The elastic constant C33, minimum optical phonon frequency, elastic constant C11 and elastic constant C13 given here for 13 crystals that contain gallium were obtained by calculation, using MACE-MPA-0 as implemented in MACE.

| crystal | structure | C33 (GPa) | min. optical phonon at Γ (cm⁻¹) | C11 (GPa) | C13 (GPa) |
|---|---|---|---|---|---|
| Ga2InAs2P | I-4m2 | 96.3 | 60.71 | 109.79 | 51.5 |
| TbGaAs | P-6m2 | 142.8 | 50.80 | 79.00 | 52.2 |
| MgScGa3CdO8 | R3m | 275.3 | 115.66 | 244.85 | 94.2 |
| Ca3GaN3 | P4/mmm | 114.7 | 89.77 | 144.87 | 43.3 |
| LuGa3O6 | R3 | 252.0 | 127.80 | 302.46 | 105.7 |
| Ga2InBiO6 | P-3m1 | 225.4 | 62.67 | 213.81 | 119.2 |
| Ga5Sb4As | I-4 | 69.9 | 68.29 | 77.86 | 38.3 |
| AlGa4InN6 | P3m1 | 333.4 | 63.38 | 293.91 | 67.6 |
| AgGaS2 | I-42d | 66.5 | 42.01 | 72.75 | 49.3 |
| AlGa2SbP4 | P-4m2 | 84.0 | 31.35 | 112.63 | 53.7 |
| YGaAs2 | P3m1 | 104.8 | 34.22 | 63.28 | 43.5 |
| Ga4In2Au3 | P-3m1 | 82.0 | 25.91 | 81.92 | 49.5 |
| Y2ScGaO6 | R3 | 204.8 | 134.11 | 267.89 | 102.3 |

The highest elastic constant C11 in the table belongs to LuGa3O6, at 302.46 GPa. The lowest belongs to YGaAs2, at 63.28 GPa. There is a tendency, with some exceptions, for the elastic constant C33 to be higher in crystals where the elastic constant C11 is higher. Not every pair follows the trend. AlGa2SbP4, whose elastic constant C11 is higher than that of TbGaAs (112.63 GPa versus 79.00 GPa), has an elastic constant C33 of 84.0 GPa, which is lower than the 142.8 GPa found for TbGaAs. Among the crystals, 4 contain oxygen. Their mean elastic constant C11 is 257.25 GPa, compared with 115.11 GPa for the others.